## Table of surface energy, mean nearest-neighbour distance and minimum direct gap for films that contain lithium

Listed below are the surface energy, mean nearest-neighbour distance and minimum direct gap of 11 films that contain lithium. All values were calculated with PBE using GPAW.

```
crystal         crystal structure    film  surface energy (J/m²)  mean nearest-neighbour distance (Å)  minimum direct gap (eV)
LiPS3(110)                   C2/m   5.6 Å                    0.1                               2.1255                    2.088
Li3PS4(100)                 I-42m   8.4 Å                    0.5                               2.1708                    1.906
LiP5(100)                  Pna2_1  10.5 Å                    0.6                               2.2755                    0.712
LiCl(11-20)              wurtzite   7.9 Å                    0.2                               2.3192                    5.866
Li3PSe4(100)                I-42m  14.9 Å                    0.3                               2.3400                    1.426
Li3P(11-20)              P6_3/mmc   8.5 Å                    0.7                               2.4429                    0.921
LiAg3Br4(010)                C2/m   4.1 Å                    0.1                               2.4644                    2.680
LiScS2(11-20)                R-3m   5.5 Å                    1.0                               2.4759                    1.040
LiAg3Cl4(100)                C2/m  12.8 Å                    0.2                               2.5213                    1.748
LiInSe2(010)               Pna2_1  12.8 Å                    0.3                               2.5552                    1.784
LiInTe2(11-20)               P3m1   9.2 Å                    0.2                               2.7311                    1.103
```

LiInTe2(11-20) has the largest mean nearest-neighbour distance of the table, 2.7311 Å, and LiPS3(110) the smallest, 2.1255 Å. No systematic connection between the mean nearest-neighbour distance and the minimum direct gap can be made out from the values listed. Despite almost equal values of mean nearest-neighbour distance, 2.3192 Å for LiCl(11-20) and 2.3400 Å for Li3PSe4(100), the minimum direct gap is 5.866 eV for the one and 1.426 eV for the other.